## Density of states near the Fermi level and maximum atomic spin moment across iron-doped crystals

We collect here the density of states near the Fermi level and maximum atomic spin moment of 11 iron-doped crystals. r2SCAN calculations in VASP 6.6.1 provide every value.

| crystal | crystal structure | defect | DOS within 0.4 eV of the Fermi level (states/eV per atom) | max. spin moment of an atom (μB) |
|---|---|---|---|---|
| MoN | P6_3/mmc | Fe-doped, cell of 32 atoms | 0.4 | 3.4 |
| HfCo2 | cubic Laves | Fe-doped, cell of 24 atoms | 0.8 | 2.5 |
| VO2 | P4_2/mnm | Fe-doped, cell of 24 atoms | 0.4 | 4.0 |
| W3MoSi8 | Cmmm | Fe-doped, cell of 36 atoms | 0.1 | 1.9 |
| AgPt3 | Cu3Au type | Fe-doped, cell of 32 atoms | 0.8 | 3.6 |
| TaAl3 | I4/mmm | Fe-doped, cell of 36 atoms | 0.2 | 3.0 |
| TiAl6W | P4/mmm | Fe-doped, cell of 32 atoms | 0.2 | 2.3 |
| Rh3Si2 | P-3m1 | Fe-doped, cell of 30 atoms | 0.2 | 2.0 |
| BaRu2O6 | P-31m | Fe-doped, cell of 27 atoms | 0.1 | 2.3 |
| LiPd2Sn | Heusler | Fe-doped, cell of 32 atoms | 0.4 | 2.5 |
| TaCo6W | P4/mmm | Fe-doped, cell of 32 atoms | 0.7 | 3.1 |

- The table shows a tendency for the maximum atomic spin moment to increase along with the density of states near the Fermi level.
- One exception involves Fe-doped HfCo2 and Fe-doped MoN. Although Fe-doped HfCo2 has the higher density of states near the Fermi level, with 0.8 states/eV per atom against 0.4 states/eV per atom, its maximum atomic spin moment of 2.5 μB is smaller than that of Fe-doped MoN, 3.4 μB.
- The maximum atomic spin moment ranges from 1.9 μB for Fe-doped W3MoSi8 to 4.0 μB for Fe-doped VO2.